## Calculated density of states near the Fermi level and work function for films with (110) faces

The table lists the density of states near the Fermi level and work function of 7 films with (110) faces, calculated with PBEsol in SIESTA. All structures used here had first been relaxed with LDA.

```
crystal,crystal structure,film,DOS within 0.2 eV of the Fermi level (states/eV per atom),work function (eV)
MnS(110),rock salt,10.1 Å,0.8,4.1
MnRhP4(110),P2/m,9.7 Å,0.5,5.0
NbAlRu2(110),P4/mmm,6.5 Å,0.7,4.5
HfTiN2(110),P4/mmm,8.7 Å,0.4,2.2
CoOsSb4(110),P2/m,8.5 Å,0.7,4.6
Fe(110),bcc,13.6 Å,1.0,4.7
TiMoSi4(110),F222,4.0 Å,0.6,4.2
```

In this table, the density of states near the Fermi level and the work function show no clear relation. The largest work function belongs to MnRhP4(110), at 5.0 eV, while HfTiN2(110) has the smallest, at 2.2 eV.